**Crystals of two elements: densities of states near the Fermi level**

This table lists the densities of states near the Fermi level of 12 crystals of two elements, which I calculated with PBEsol+SOC in VASP. I took the crystal structures as relaxed with PBEsol and did not relax them again. The column with the mean atomic mass comes from the formulas, not from the calculations.

\begin{tabular}{lrrr}
\hline
crystal & structure & DOS within 0.2 eV of the Fermi level (states/eV per atom) & mean atomic mass (u) \\
\hline
HfW2 & cubic Laves & 0.46 & 182.1 \\
WMo & CsCl type & 0.51 & 139.9 \\
TaMo & CsCl type & 0.56 & 138.4 \\
CoPb & P6/mmm & 0.78 & 133.1 \\
SbTe3 & R3m & 0.59 & 126.1 \\
HfMo2 & cubic Laves & 0.52 & 123.5 \\
GaTe & rock salt & 0.38 & 98.7 \\
TaGa3 & I4/mmm & 0.19 & 97.5 \\
FeTe & rock salt & 2.23 & 91.7 \\
Ni3Sb & P6\_3/mmc & 0.77 & 74.5 \\
Ni3Sn & Cu3Au type & 0.69 & 73.7 \\
ZnSe & NiAs type & 0.16 & 72.2 \\
\hline
\end{tabular}

- Knowing the mean atomic mass of a crystal in this table tells little about its density of states near the Fermi level.
- The mean density of states near the Fermi level comes to 1.07 states/eV per atom over the 3 crystals that contain tellurium, and to 0.52 states/eV per atom over all others.
- In this table FeTe reaches the highest density of states near the Fermi level, 2.23 states/eV per atom, while ZnSe has the lowest density of states near the Fermi level, 0.16 states/eV per atom.